Computed refractive index at 589 nm, median optical transition energy and extinction coefficient at 193 nm of crystals that contain aluminium

Calculations with PBEsol (shifted to the HSE06 gap) in VASP were carried out for 10 crystals that contain aluminium. The table lists the resulting refractive index at 589 nm, median optical transition energy and extinction coefficient at 193 nm. The mean atomic mass column was taken from the formula, not from the calculations.

| crystal | structure | mean atomic mass (u) | refractive index at 589 nm | median optical transition energy (eV) | extinction coefficient at 193 nm |
|---|---|---|---|---|---|
| AlGaSbAs | Pmm2 | 73.3 | 4.0 | 4.31 | 2.84 |
| Al2Te3 | I4_1md | 87.4 | 2.9 | 5.28 | 2.41 |
| AlAg2BS4 | I-4 | 47.7 | 2.6 | 7.15 | 1.81 |
| NaAl2Ag3B2S8 | C2 | 42.4 | 2.5 | 7.28 | 1.69 |
| NaAlAgBS4 | I-4 | 37.1 | 2.4 | 7.48 | 1.59 |
| Na3Al2AgB2S8 | C2 | 31.8 | 2.3 | 7.62 | 1.43 |
| Na2AlBS4 | I-4 | 26.5 | 2.2 | 7.68 | 1.46 |
| LaAl2BiO6 | P-3m1 | 49.8 | 2.1 | 9.16 | 0.98 |
| LaScAl2O6 | P-3m1 | 33.4 | 2.0 | 10.63 | 0.51 |
| LaLuAl2O6 | P-3m1 | 46.4 | 1.9 | 11.65 | 0.22 |

Ordering the table by median optical transition energy and by refractive index at 589 nm gave two sequences that were exact reverses of each other. Of the entries, 3 contain lanthanum. Their mean refractive index at 589 nm was 2.0, against 2.7 for the others.

It was not determined here whether each crystal could actually be produced. Some existed only as calculated structures.